### Band gap, mean nearest-neighbour distance and maximum zone-centre phonon frequency without LO shift of crystals that contain zinc

Using RPBE in VASP 6.6.1, band gap, mean nearest-neighbour distance and maximum zone-centre phonon frequency without LO shift were calculated for 8 crystals that contain zinc, and the table gives the results.

```
crystal	band gap (eV)	mean nearest-neighbour distance (Å)	max. phonon at Γ, no LO shift (cm⁻¹)
Zn2SeS (P3m1)	1.403	2.422	271.8
ZnO (zinc blende)	0.659	2.028	339.9
Zn2TeSe (P3m1)	0.493	2.572	187.2
Mg3ZnS4 (Pm-3m)	0.193	2.623	286.3
ZnHgSe2 (P3m1)	0.000	2.583	182.3
ZnCu (CsCl type)	0.000	2.603	185.1
MnZn (CsCl type)	0.000	2.639	216.2
ZnAu (CsCl type)	0.000	2.791	120.7
```

Taking the 3 crystals that contain selenium as one group, their mean band gap is 0.632 eV, against 0.170 eV for the rest. A tendency is clear: where the mean nearest-neighbour distance is larger, the band gap is mostly smaller. Mg3ZnS4 runs against this: its mean nearest-neighbour distance is larger than that of ZnHgSe2 (2.623 Å against 2.583 Å), yet its band gap, 0.193 eV, is larger than the 0.000 eV of ZnHgSe2.